**The elastic constant C12, longitudinal speed of sound and Poisson's ratio of crystals that contain calcium**

The following table gathers 12 crystals that contain calcium. For each of them, the elastic constant C12, longitudinal speed of sound and Poisson's ratio were obtained by calculation with PET-MAD-S 1.6 in UPET 0.3.1.

| crystal | C12 (GPa) | longitudinal speed of sound (km/s) | Poisson's ratio |
|---|---|---|---|
| CaMoGeO6 (P312) | 132.15 | 6.303 | 0.31 |
| Ca3Ag3AsP2 (P-62m) | 39.67 | 4.867 | 0.25 |
| CaP2C (R-3m) | 22.40 | 4.859 | 0.41 |
| Ca2Sb (I4/mmm) | 19.38 | 4.681 | 0.21 |
| CaZn3Cu2 (P6/mmm) | 43.47 | 4.472 | 0.29 |
| CaAg2S2 (P-3m1) | 50.62 | 4.209 | 0.34 |
| Ca3PI3 (Pm-3m) | 10.65 | 4.077 | 0.23 |
| CaCd2As2 (P-3m1) | 34.72 | 4.031 | 0.26 |
| Ca4AlBi (P4mm) | 21.00 | 3.948 | 0.26 |
| Ca3AsI3 (Pm-3m) | 10.21 | 3.848 | 0.23 |
| BaCa2Sb2 (P-3m1) | 22.36 | 3.783 | 0.24 |
| Ca4SnBi (P4mm) | 8.51 | 3.764 | 0.22 |

The highest elastic constant C12 in the table belongs to CaMoGeO6 (132.15 GPa), the lowest to Ca4SnBi (8.51 GPa). Crystals with a higher elastic constant C12 tend to have a higher Poisson's ratio as well, though the rule is not without exceptions. CaZn3Cu2 is an exception: its elastic constant C12 is higher than that of CaP2C (43.47 GPa against 22.40 GPa), yet its Poisson's ratio is lower, 0.29 against 0.41. Ca2Sb and Ca3AsI3 also do not follow the tendency. With 19.38 GPa, the elastic constant C12 of Ca2Sb is higher than the 10.21 GPa of Ca3AsI3, while the Poisson's ratio of Ca2Sb, 0.21, is lower than that of Ca3AsI3, 0.23. Compare CaP2C and BaCa2Sb2, whose elastic constant C12 values, 22.40 GPa and 22.36 GPa, nearly coincide. The Poisson's ratio is 0.41 for CaP2C and 0.24 for BaCa2Sb2, a clear difference.